**Calculated band gap, mean nearest-neighbour distance and density of crystals that contain silicon**

Listed: 14 crystals that contain silicon, with their band gap, mean nearest-neighbour distance and density from r2SCAN+D3(BJ) calculations in VASP 6.6.1.

```
crystal                    band gap (eV)  mean nearest-neighbour distance (Å)  density (g/cm³)
SiGeSn2 (Pmm2)                     0.000                               2.5503              5.1
SiGeBi2Cl2 (Pmm2)                  0.000                               2.4853              5.3
Si2GeC (P3m1)                      0.000                               2.0312              3.9
ZrSiS4 (P2/m)                      0.000                               2.3826              3.3
Si2Sn (I4/mmm)                     0.000                               2.6325              5.1
SiTe2 (Ibam)                       0.416                               2.5232              4.5
ZrSi3S8 (C2/m)                     0.454                               2.3482              3.1
SiGe11 (P3m1)                      0.551                               2.4335              5.1
SiP (P-3m1)                        0.619                               2.2558              2.4
SiPCl (Cc)                         0.920                               2.0756              2.0
Si2Sb2Te3S3 (P1)                   0.925                               2.3752              4.6
SiPbO3 (cubic perovskite)          2.418                               1.9953              9.4
SiC (wurtzite)                     2.643                               1.8765              3.3
Si2CO6 (C2)                        7.177                               1.4814              3.0
```

Of all entries, Si2Sn has the largest mean nearest-neighbour distance and Si2CO6 the smallest: 2.6325 Å and 1.4814 Å. Band gap and mean nearest-neighbour distance mostly run opposite: a larger band gap usually means a smaller mean nearest-neighbour distance. This does not hold for SiGe11 and Si2GeC. The band gap of SiGe11, 0.551 eV, exceeds the 0.000 eV of Si2GeC, but the mean nearest-neighbour distance of SiGe11 is larger: 2.4335 Å against 2.0312 Å. SiTe2 and ZrSiS4 also depart from the tendency: the band gap of SiTe2, 0.416 eV, is larger than that of ZrSiS4, 0.000 eV, but the mean nearest-neighbour distance of SiTe2, 2.5232 Å, is larger than that of ZrSiS4, 2.3826 Å.